**Calculated gap between filled and empty levels and defect formation energy in point defects in crystals that contain magnesium**

This table covers 12 point defects in crystals that contain magnesium. For each crystal it gives gap between filled and empty levels and defect formation energy, as calculated with PBEsol in VASP 6.6.1.

| crystal | crystal structure | defect | gap between filled and empty levels (eV) | defect formation energy (eV) |
|---|---|---|---|---|
| MgSiO3 | C2/m | O vacancy (next to 1 Si), cell of 29 atoms | 3.32 | 5.849 |
| Mg4ZnO5 | I4/m | O vacancy (next to 4 Mg and 2 Zn), cell of 39 atoms | 2.21 | 5.696 |
| CaMg3H8 | Immm | Mg vacancy (site 2 of 2), cell of 23 atoms | 1.70 | 3.084 |
| Mg2ZnCdTe4 | Pm | Te-on-Mg antisite (site 1 of 2), cell of 32 atoms | 0.58 | 3.079 |
| Mg2AlIn3O8 | R-3m | In-on-Mg antisite, cell of 28 atoms | 0.00 | 3.534 |
| LiMgVO4 | Cmcm | Mg-on-V antisite, cell of 28 atoms | 0.00 | 8.516 |
| Mg2AlInP2O10 | P2_1 | Li interstitial, cell of 33 atoms | 0.00 | -0.298 |
| Mg3ZnO4 | C2/m | Zn vacancy, cell of 31 atoms | 0.00 | 5.187 |
| MgCO3 | R-3c | C vacancy, cell of 29 atoms | 0.00 | 10.266 |
| RbMg4ScAs4 | P2/m | Sc interstitial, cell of 31 atoms | 0.00 | 0.778 |
| Mg5ZnCdSe7 | Imm2 | Mg vacancy (site 3 of 5), cell of 27 atoms | 0.00 | 4.128 |
| Mg4Hg2Te3Se3 | P3m1 | Te-on-Se antisite (site 1 of 3), cell of 48 atoms | 0.00 | 0.328 |

In this table the defect formation energy and the gap between filled and empty levels show no clear relation. The mean defect formation energy is 5.536 eV for crystals that contain oxygen. There are 7 of them. The remaining crystals average 2.279 eV. Of the crystals in the table, the C vacancy in MgCO3 has the highest defect formation energy, at 10.266 eV. The lowest defect formation energy belongs to the Li interstitial in Mg2AlInP2O10, at -0.298 eV.

The defects are neutral. Their energies refer to atoms exchanged with the pure elements.